Crystals of four elements: effective electron mass and band gap

For 9 crystals of four elements, effective electron mass and band gap were calculated with AM05 using SIESTA. The results are listed below. All structures had been relaxed with PBE before these calculations. Mean atomic mass comes directly from the chemical formula, not from the calculations.

| crystal | structure | electron mass (mₑ) | mean atomic mass (u) | band gap (eV) |
|---|---|---|---|---|
| Sc3AlGa2N6 | P3m1 | 0.27 | 32 | 2.581 |
| HfSiSn2O8 | Immm | 0.28 | 48 | 1.685 |
| Ge2Sn2Te3Se | Cm | 0.22 | 106 | 0.468 |
| Ba2ZrTiO6 | Pmm2 | 0.67 | 51 | 2.238 |
| Mg2ZnCdO4 | P4mm | 0.23 | 36 | 0.451 |
| SrAl2SnO6 | R32 | 0.24 | 36 | 0.596 |
| NbSbH2O6 | R-3 | 0.88 | 31 | 1.930 |
| ScAlInN3 | P3m1 | 0.46 | 38 | 0.928 |
| BeCd2HgTe4 | Pm | 0.07 | 118 | 0.674 |

The largest band gap in the table belongs to Sc3AlGa2N6 at 2.581 eV, the smallest to Mg2ZnCdO4 at 0.451 eV. Crystals with a larger band gap mostly have a larger effective electron mass as well. An exception: Sc3AlGa2N6 has a band gap of 2.581 eV against 1.930 eV for NbSbH2O6, so the larger value, but an effective electron mass of 0.27 mₑ against 0.88 mₑ, which is smaller.

Not every crystal here is known to be makeable, since calculations of this kind do not show that. Some exist only on paper.